Calculations with PBE in VASP gave the shear modulus, density and elastic constant C11 for 13 crystals of space group P4/mmm that contain silicon, which are tabulated below.

\begin{tabular}{lrrr}
\hline
crystal & shear modulus (GPa) & density (g/cm³) & C11 (GPa) \\
\hline
ZrRuSi2 & 29.0 & 6.746 & 188.54 \\
Ni2HgSi & 41.6 & 10.582 & 209.49 \\
BaMg4Si3 & 42.1 & 2.875 & 106.08 \\
TiNbSi2 & 43.2 & 4.872 & 192.18 \\
TiNiSi2 & 44.3 & 5.254 & 193.10 \\
ZrHfSi2 & 45.9 & 6.971 & 177.70 \\
TaNbSi2 & 64.0 & 8.036 & 240.81 \\
HfSiN2 & 65.7 & 8.690 & 344.16 \\
VRuSi2 & 65.8 & 6.741 & 298.23 \\
NiRuSi2 & 70.3 & 7.458 & 319.50 \\
CoRuSi2 & 79.2 & 7.643 & 360.70 \\
Nb2SiN & 94.5 & 6.754 & 313.16 \\
FeSi2 & 123.9 & 4.954 & 327.31 \\
\hline
\end{tabular}

- Across the table, the elastic constant C11 and the shear modulus mostly increased together.
- The tendency did not hold for Ni2HgSi compared with ZrHfSi2: with a higher elastic constant C11 (209.49 GPa against 177.70 GPa), Ni2HgSi had a lower shear modulus, 41.6 GPa against 45.9 GPa.
- The elastic constant C11 ranged from 106.08 GPa for BaMg4Si3 to 360.70 GPa for CoRuSi2.

Volumes from PBE tend to exceed measured ones slightly, so the densities obtained were likely somewhat underestimated.